Table of band gap, Fermi velocity and mean nearest-neighbour distance for crystals that contain tellurium

Quantum ESPRESSO calculations with PBE supplied the band gap, Fermi velocity and mean nearest-neighbour distance of the 7 crystals that contain tellurium tabulated below.

\begin{tabular}{lrrrr}
\hline
crystal & structure & band gap (eV) & mean Fermi velocity (×10⁵ m/s) & mean nearest-neighbour distance (Å) \\
\hline
HgCdTe2 & P-6m2 & 0.00 & 2.769 & 2.828 \\
ZrTe & WC type & 0.00 & 2.625 & 2.933 \\
SiTeH2 & P4/mmm & 0.00 & 8.971 & 1.966 \\
CdSnTeSe & P4/mmm & 0.00 & 6.649 & 3.019 \\
AlInTe2 & R-3m & 0.00 & 6.855 & 2.980 \\
HgSnTeS & P4/mmm & 0.00 & 7.315 & 2.871 \\
AsTe & rock salt & 0.00 & 14.681 & 2.969 \\
\hline
\end{tabular}

Across these crystals, Fermi velocities and mean nearest-neighbour distances vary without evident connection. CdSnTeSe shows the largest mean nearest-neighbour distance in the table (3.019 Å), while SiTeH2 shows the smallest (1.966 Å).